This entry collects the shear modulus and elastic constant C13 of 20 crystals that contain manganese. The values are results of MACE-MPA-0 calculations performed with MACE.

| crystal | shear modulus (GPa) | C13 (GPa) |
|---|---|---|
| ScMnBC (P4mm) | 48.24 | 62.7 |
| Mn3In2Ru3C2 (P-4m2) | 77.78 | 97.5 |
| Li2MnSnS4 (I-42m) | 17.24 | 30.9 |
| MnFe2Pt9 (P4/mmm) | 93.95 | 193.5 |
| Hf2MnNi (P4/mmm) | 64.86 | 87.5 |
| Mn2ZnNi3 (P4/mmm) | 57.69 | 135.8 |
| Ba2TiMnO6 (P4/mmm) | 93.74 | 100.7 |
| MnCo2Ni2Pt3 (P4mm) | 87.02 | 154.8 |
| TaNbMnCr3 (R3m) | 64.59 | 165.5 |
| Mn2CoAgSb2 (R3m) | 25.74 | 65.3 |
| TaMnB4 (R3m) | 187.27 | 148.9 |
| Mn6AlAuC2 (P4/mmm) | 86.31 | 91.6 |
| MnCdTe2 (R-3m) | 18.63 | 38.0 |
| Mn3GaFe3Si (R3m) | 74.14 | 78.3 |
| MnCdO2 (R3m) | 17.56 | 67.5 |
| NaMnP (P4/nmm) | 29.29 | 24.7 |
| MnFeSi4 (I422) | 68.69 | 82.3 |
| MnFe2Co2Ni (P4/mmm) | 71.40 | 154.4 |
| MnCd2Cu (P4/mmm) | 31.39 | 76.1 |
| MnFePt6 (P4/mmm) | 91.17 | 192.4 |

As a rule, the elastic constant C13 and the shear modulus rise together in this table, although individual crystals may depart from this. The tendency does not hold for TaNbMnCr3 and Mn6AlAuC2. With an elastic constant C13 of 165.5 GPa, TaNbMnCr3 lies above Mn6AlAuC2 at 91.6 GPa, yet the shear modulus of TaNbMnCr3 is lower, with 64.59 GPa against 86.31 GPa. The shear modulus ranges from 17.24 GPa for Li2MnSnS4 to 187.27 GPa for TaMnB4. A mean shear modulus of 22.53 GPa is found for the 3 crystals that contain cadmium, and one of 72.89 GPa for all other crystals in the table.